# Table of volumes per atom for crystals that contain oxygen

The table lists the volumes per atom of 17 crystals that contain oxygen, calculated with PBE+U in VASP. The mean atomic mass is not a calculated result but follows from the formula.

```
crystal,structure,mean atomic mass (u),volume per atom (Å³)
Na2FeC2O6,R-3,20,11.15
LiFeSO4,Cmcm,23,11.35
Cr6Cu2B4O17,Cm,26,12.59
LiNiAs2O7,P2_1,30,13.03
Na2Co2O3,P2_1/c,30,13.12
LiFeNi2O4,P-42_1m,31,11.25
SrMn3Ni4O12,Im-3,34,10.18
CoNiMo2O8,C2/m,36,12.76
ScCo2SbO6,R3,38,11.41
Ba2Cr2SiO7,P2_1,43,16.34
Rb2Zn4Fe2O7,P4_2/mnm,44,14.17
Sr3SmV2O9,P6_3/mmc,44,14.28
V3In2SnO8,Cc,45,12.93
Ba3TiFe2O8,Ama2,50,14.73
Sr3FeRe2O9,P6_3mc,56,13.10
Ba4TaCoO8,Cmmm,66,16.15
KCrTl2O3,Pnma,78,20.15
```

A higher mean atomic mass mostly goes with a larger volume per atom. Compared with Ba2Cr2SiO7, Sr3FeRe2O9 has the higher mean atomic mass (56 u against 43 u) and still the smaller volume per atom (13.10 Å³ against 16.34 Å³). A mean volume per atom of 16.36 Å³ holds for the 3 crystals that contain chromium, and one of 12.83 Å³ for the others.

These calculations say nothing about whether every crystal listed can be made, and some are known only on paper.